## Minimum optical phonon frequency and density of states near the Fermi level of selected crystals of four elements

Calculated values of minimum optical phonon frequency and density of states near the Fermi level are tabulated for 8 crystals of four elements. The method is LDA and the unnamed program.

```
crystal    structure  min. optical phonon at Γ (cm⁻¹)  DOS within 0.2 eV of the Fermi level (states/eV per atom)
MnZnNiRh        Pmmm                              100                                                       0.47
CaCoNiSi2      I-4m2                              199                                                       0.71
Sr2TiBiO6     P4/mmm                             -309                                                       0.09
TiRuPb2O6     P4/mmm                              -52                                                       0.37
ZrWSiN           R3m                              143                                                       0.61
ZrTiSiN          R3m                              167                                                       0.52
ZrNbSiN          R3m                              150                                                       0.38
ZrHfAs3Se       P4mm                               95                                                       0.19
```

The highest density of states near the Fermi level belongs to CaCoNiSi2 (0.71 states/eV per atom) and the lowest to Sr2TiBiO6 (0.09 states/eV per atom). On the whole, the minimum optical phonon frequency is higher where the density of states near the Fermi level is higher. The tendency does not hold for MnZnNiRh and ZrNbSiN. Although MnZnNiRh has the higher density of states near the Fermi level of the two (0.47 states/eV per atom, 0.38 states/eV per atom), its minimum optical phonon frequency of 100 cm⁻¹ is lower than the 150 cm⁻¹ of ZrNbSiN. Splitting the table, the 4 crystals that contain silicon average 0.55 states/eV per atom in density of states near the Fermi level, while the others average 0.28 states/eV per atom. In the table of phonon frequencies, a negative entry denotes an imaginary frequency, and this indicates that the structure is not stable in this form.